Summary of outward shift of the neighbours, defect formation energy and maximum shift of a host atom for point defects in crystals that contain cadmium

For 17 point defects in crystals that contain cadmium we calculated the outward shift of the neighbours, defect formation energy and maximum shift of a host atom with MACE-MPA-0, running MACE, and the results are summarised below.

```
crystal     crystal structure                                               defect  mean outward shift of neighbours (Å)  defect formation energy (eV)  max. shift of a host atom (Å)
MgCdS2                   R-3m                  Mg-on-Cd antisite, cell of 28 atoms                                −0.067                        −1.866                           0.07
Mg2ZnCdS4                 R3m                  Mg-on-Zn antisite, cell of 32 atoms                                 0.062                        −1.323                           0.06
MgCdSe2                 I-42d                  Mg-on-Cd antisite, cell of 32 atoms                                −0.084                        −1.248                           0.09
Zn2Cd3O5                 R-3m                  Cd-on-Zn antisite, cell of 30 atoms                                 0.122                         0.581                           0.12
Cd2Sn2Sb3P                 C2                         Sn vacancy, cell of 31 atoms                                −0.713                         0.866                           2.33
CdCu2GeSe4              I-42m                  Ge-on-Cd antisite, cell of 32 atoms                                 0.047                         1.329                           0.05
Cd5Te2SeS2                R3m            S vacancy (site 2 of 2), cell of 29 atoms                                −0.172                         2.325                           0.91
Al2CdTe4                  I-4           Al vacancy (site 1 of 2), cell of 34 atoms                                −0.570                         2.358                           0.84
Cd8Te6SeS                Pmm2           Te vacancy (site 3 of 3), cell of 31 atoms                                −0.124                         2.439                           0.88
Cd5TeSe4                  R3m           Se vacancy (site 1 of 4), cell of 29 atoms                                −0.295                         2.679                           0.80
Cd4TeSe3                 P3m1           Se vacancy (site 1 of 3), cell of 31 atoms                                −0.098                         2.765                           0.84
ZnCdO2                    R3m  O vacancy (next to 1 Cd and 3 Zn), cell of 27 atoms                                 0.106                         3.486                           0.44
Zn3Cd2S5                  R3m            S vacancy (site 5 of 5), cell of 29 atoms                                −0.007                         3.568                           0.74
Mg2Cd3Te5                 R3m           Te vacancy (site 3 of 5), cell of 29 atoms                                −0.282                         3.809                           0.74
MgZn2CdO4                P3m1  O vacancy (next to 1 Cd and 3 Zn), cell of 31 atoms                                −0.160                         3.913                           0.48
In2CdO4                spinel                         Cd vacancy, cell of 27 atoms                                 0.068                         4.689                           0.07
CsCdCl3      cubic perovskite                         Cs vacancy, cell of 39 atoms                                 0.121                         4.790                           0.12
```

Of these crystals, the Cd-on-Zn antisite in Zn2Cd3O5 has the largest outward shift of the neighbours, at 0.122 Å, whilst the Sn vacancy in Cd2Sn2Sb3P has the smallest outward shift of the neighbours, at −0.713 Å. Crystals with a larger outward shift of the neighbours tend to have a smaller maximum shift of a host atom.

The tendency does not hold for the Cd-on-Zn antisite in Zn2Cd3O5 against the Ge-on-Cd antisite in CdCu2GeSe4: the outward shift of the neighbours is larger for the Cd-on-Zn antisite in Zn2Cd3O5 (0.122 Å against 0.047 Å), whereas its maximum shift of a host atom is larger (0.12 Å against 0.05 Å). The 6 crystals that contain tellurium have a mean outward shift of the neighbours of −0.257 Å, against −0.046 Å for the rest.

Defect energies refer to neutral defects, with atoms exchanged with the pure elements.